The table below lists 7 crystals of space group C222 with their band gap and effective electron mass. All of these values come from PBEsol calculations run in GPAW 26.7.0.

```json
[
  {"crystal": "AlIn2As3", "band gap (eV)": 0.33, "electron mass (mₑ)": 0.028},
  {"crystal": "Zr2HfGeS8", "band gap (eV)": 0.42, "electron mass (mₑ)": 0.445},
  {"crystal": "Al2InAs3", "band gap (eV)": 1.05, "electron mass (mₑ)": 0.081},
  {"crystal": "HfSn3O8", "band gap (eV)": 2.46, "electron mass (mₑ)": 0.319},
  {"crystal": "ZrHf2TiO8", "band gap (eV)": 3.01, "electron mass (mₑ)": 0.849},
  {"crystal": "Hf3TiO8", "band gap (eV)": 3.06, "electron mass (mₑ)": 0.891},
  {"crystal": "ZrSi2O6", "band gap (eV)": 5.06, "electron mass (mₑ)": 0.623}
]
```

The effective electron mass and the band gap mostly go up together here. Where the effective electron mass is larger, the band gap is usually larger too. Not every pair fits. For Zr2HfGeS8 the effective electron mass is 0.445 mₑ and for Al2InAs3 it is 0.081 mₑ, so Zr2HfGeS8 is ahead there. Its band gap, however, is smaller: 0.42 eV for Zr2HfGeS8, 1.05 eV for Al2InAs3. Group the crystals into those that contain oxygen, 4 of them, and the others. The mean band gap is 3.40 eV for the first group and 0.60 eV for the second.